## Calculated band gaps for crystals of space group P3m1

We calculated band gaps for 7 crystals of space group P3m1 with HSE06 in the unnamed code, and the results are collected in the table below. The crystal structures had been relaxed beforehand with rVV10. The mean atomic mass column is worked out from the formula and is not an output of the calculations.

```
crystal    band gap (eV)  mean atomic mass (u)
Nb2TeSe            0.000                 98.10
Re2TeSeS2          0.000                107.19
Ti2VSe2S4          0.000                 48.10
Mo4Te7Se           0.708                113.00
TiSnSeS3           0.785                 56.95
ZrSnSeS3           1.231                 64.18
HfSnSeS3           1.296                 78.73
```

There is no obvious pattern connecting mean atomic mass with band gap in the table. The band gap climbs steadily through TiSnSeS3 0.785 eV, ZrSnSeS3 1.231 eV, HfSnSeS3 1.296 eV, as one element moves down its group.